The table lists the band gap, bulk modulus and longitudinal speed of sound of 9 crystals of space group Amm2, calculated with PBEsol in VASP.

```json
[
  {"crystal": "GaIn3Sb4", "band gap (eV)": 0.0, "bulk modulus (GPa)": 44, "longitudinal speed of sound (km/s)": 3.6},
  {"crystal": "ZnCdHg2S4", "band gap (eV)": 0.3, "bulk modulus (GPa)": 64, "longitudinal speed of sound (km/s)": 3.8},
  {"crystal": "Cd4SeS3", "band gap (eV)": 0.8, "bulk modulus (GPa)": 59, "longitudinal speed of sound (km/s)": 4.0},
  {"crystal": "MgV2ZnO6", "band gap (eV)": 0.8, "bulk modulus (GPa)": 124, "longitudinal speed of sound (km/s)": 7.0},
  {"crystal": "TiNbAl4", "band gap (eV)": 0.0, "bulk modulus (GPa)": 126, "longitudinal speed of sound (km/s)": 7.4},
  {"crystal": "Nb3CN2", "band gap (eV)": 0.0, "bulk modulus (GPa)": 291, "longitudinal speed of sound (km/s)": 8.1},
  {"crystal": "Si7C", "band gap (eV)": 0.0, "bulk modulus (GPa)": 102, "longitudinal speed of sound (km/s)": 8.6},
  {"crystal": "B4SbP3", "band gap (eV)": 0.3, "bulk modulus (GPa)": 147, "longitudinal speed of sound (km/s)": 8.8},
  {"crystal": "AlB3N4", "band gap (eV)": 3.1, "bulk modulus (GPa)": 308, "longitudinal speed of sound (km/s)": 13.2}
]
```

Of all entries, AlB3N4 has the highest bulk modulus, at 308 GPa, and GaIn3Sb4 the lowest, at 44 GPa. The longitudinal speed of sound and the bulk modulus largely increase together: the higher the bulk modulus, the higher the longitudinal speed of sound in most cases. One deviation is found for TiNbAl4 and Si7C. The bulk modulus is 126 GPa for TiNbAl4 and 102 GPa for Si7C, while the longitudinal speed of sound is 7.4 km/s and 8.6 km/s, so the longitudinal speed of sound of TiNbAl4 is lower despite its higher bulk modulus.